The table below lists the shear modulus, mean nearest-neighbour distance and longitudinal speed of sound of 15 crystals that contain copper, all calculated with r2SCAN in the unnamed code.

```
crystal,shear modulus (GPa),mean nearest-neighbour distance (Å),longitudinal speed of sound (km/s)
Cu2HgGeTeSeS2 (Cm),24,2.3846,3.958
Lu2Ga8Cu (P4/mmm),39,2.7203,3.979
InCuTeS (P1),23,2.4279,4.007
TaCu3S4 (I-42m),23,2.2945,4.569
Cu2O (Pn-3m),7,1.8384,4.698
Ni3Cu3Sn2 (P-6m2),57,2.5686,4.937
Al6CuW (P4/mmm),31,2.7048,5.382
VCu2 (Immm),52,2.4507,5.535
AlNiCu (P3m1),60,2.4640,5.832
CuRu3 (P-6m2),128,2.6077,6.174
AlInCu2O4 (P-3m1),52,1.8966,6.216
Al3Cu (C2/m),46,2.6605,6.378
Al2CuRu (P4/mmm),98,2.5644,6.624
TiAl2Cu (P-6m2),78,2.6379,6.947
AlGaCu2O4 (P-3m1),76,1.8777,7.019
```

As a rule, though not without exceptions, the crystals whose shear modulus is higher are also those whose longitudinal speed of sound is higher. Contrary to this tendency, Cu2HgGeTeSeS2 has a higher shear modulus than Cu2O (24 GPa against 7 GPa), while its longitudinal speed of sound is lower (3.958 km/s against 4.698 km/s). Of all the crystals here, CuRu3 has the highest shear modulus (128 GPa), while Cu2O has the lowest (7 GPa). If we split the table into the 3 crystals that contain sulfur and the remaining ones, the mean shear modulus is 23 GPa for the first group and 60 GPa for the second. Whether all of these crystals can be made is not something these calculations reveal, and some exist only on paper.